**Volume per atom, elastic constant C44 and Young's modulus of crystals that contain vanadium**

The volume per atom, elastic constant C44 and Young's modulus shown here were calculated for 10 crystals that contain vanadium with UPET 0.3.1 at the PET-OMAD-S level.

| crystal | volume per atom (Å³) | C44 (GPa) | Young's modulus (GPa) |
|---|---|---|---|
| Ti4VC5 (R-3m) | 9.64 | 180.07 | 398 |
| VSi2 (I4/mmm) | 12.51 | 177.75 | 303 |
| ZrVC2 (P4/mmm) | 10.83 | 131.80 | 393 |
| VMoN2 (R-3m) | 9.16 | 128.97 | 228 |
| VN (rock salt) | 8.43 | 116.57 | 397 |
| V3Ir (Pm-3n) | 13.21 | 100.44 | 288 |
| VInFe2 (Heusler) | 12.75 | 84.88 | 210 |
| V3Si (Pm-3n) | 12.52 | 80.63 | 224 |
| Rb3VO8 (I-42m) | 15.72 | 11.50 | 39 |
| Li3VTe4 (P-43m) | 34.60 | 0.38 | 5 |

Young's modulus and volume per atom mostly change in opposite directions, with higher Young's moduli going along with smaller volumes per atom. VSi2 and VMoN2 go against this. VSi2 has the higher Young's modulus (303 GPa against 228 GPa), yet its volume per atom, 12.51 Å³, is larger than that of VMoN2, 9.16 Å³. Li3VTe4 and VN mark the two ends of the range in volume per atom, with 34.60 Å³ and 8.43 Å³.